The table lists the band gap, net spin moment per atom and volume per atom of 8 crystals of space group R3m that contain oxygen, calculated with PBEsol in VASP 6.6.1. The mean atomic mass needs no calculation beyond the formula itself.

| crystal | band gap (eV) | net moment per atom (μB) | mean atomic mass (u) | volume per atom (Å³) |
|---|---|---|---|---|
| ZrHf2V2O10 | 0.00 | 0.13 | 47.34 | 9.87 |
| MgCdCu2O4 | 0.00 | 0.08 | 40.98 | 12.41 |
| NdH3C3O6 | 0.00 | 0.23 | 21.48 | 9.96 |
| CeH3C3O6 | 0.00 | 0.08 | 21.17 | 10.20 |
| LuZnFeO4 | 0.00 | 0.40 | 51.46 | 11.69 |
| Mn3PO7 | 0.00 | 1.09 | 27.98 | 11.48 |
| ScFeSb2O6 | 0.81 | 0.50 | 44.03 | 13.78 |
| Sr3VMnO8 | 1.08 | 0.15 | 38.21 | 13.68 |

The volume per atom ranges from 9.87 Å³ for ZrHf2V2O10 to 13.78 Å³ for ScFeSb2O6. There is a general tendency for the band gap to increase with the volume per atom. Compare ScFeSb2O6 with Sr3VMnO8: the volume per atom is 13.78 Å³ and 13.68 Å³ respectively, so ScFeSb2O6 has the larger volume per atom, yet its band gap is smaller (0.81 eV against 1.08 eV).